Table of maximum shift of a host atom and density of states near the Fermi level for point defects in crystals that contain niobium

This page collects maximum shift of a host atom and density of states near the Fermi level for 13 point defects in crystals that contain niobium. All values come from LDA calculations in GPAW.

```
crystal      crystal structure                                                             defect  max. shift of a host atom (Å)  DOS within 0.4 eV of the Fermi level (states/eV per atom)
NbW2MoSi8                 P2/m                          W vacancy (site 1 of 2), cell of 23 atoms                          0.057                                                       0.26
Ta2NbC3                  P-3m1                                       Nb vacancy, cell of 23 atoms                          0.102                                                       0.28
NbSiC2                  P6_3mc                                       Nb vacancy, cell of 31 atoms                          0.099                                                       0.28
TiNbAlC                  P-3m1                                   H interstitial, cell of 33 atoms                          0.076                                                       0.32
TiTaNbC3                  I4mm          C vacancy (next to 1 Nb, 1 Ta and 4 Ti), cell of 29 atoms                          0.139                                                       0.33
TiNbAl6                   C2/m  Ti-on-Al antisite (next to 8 Al, 3 Nb and 1 Ti), cell of 24 atoms                          0.035                                                       0.37
Nb2GaC                P6_3/mmc                                   H interstitial, cell of 33 atoms                          0.087                                                       0.37
NbS2                         –                                 S vacancy, sheet, cell of 35 atoms                          0.434                                                       0.39
TiNbO4                    Cmmm                O vacancy (next to 2 Nb and 1 Ti), cell of 23 atoms                          0.195                                                       0.39
NbAlRu2                Heusler                                       Nb vacancy, cell of 31 atoms                          0.050                                                       0.43
NbWS4                        –          S vacancy (next to 2 Nb and 1 W), sheet, cell of 35 atoms                          0.090                                                       0.46
Ti4TaNb2Al9               Pmmm                  Al-on-Ti antisite (site 2 of 4), cell of 32 atoms                          0.092                                                       0.59
TiNbCo4                  F-43m                                Co-on-Ti antisite, cell of 24 atoms                          0.171                                                       1.42
```

In this table, density of states near the Fermi level and maximum shift of a host atom show no clear relation. For density of states near the Fermi level, the values run between 0.26 states/eV per atom for the W vacancy in NbW2MoSi8 and 1.42 states/eV per atom for the Co-on-Ti antisite in TiNbCo4.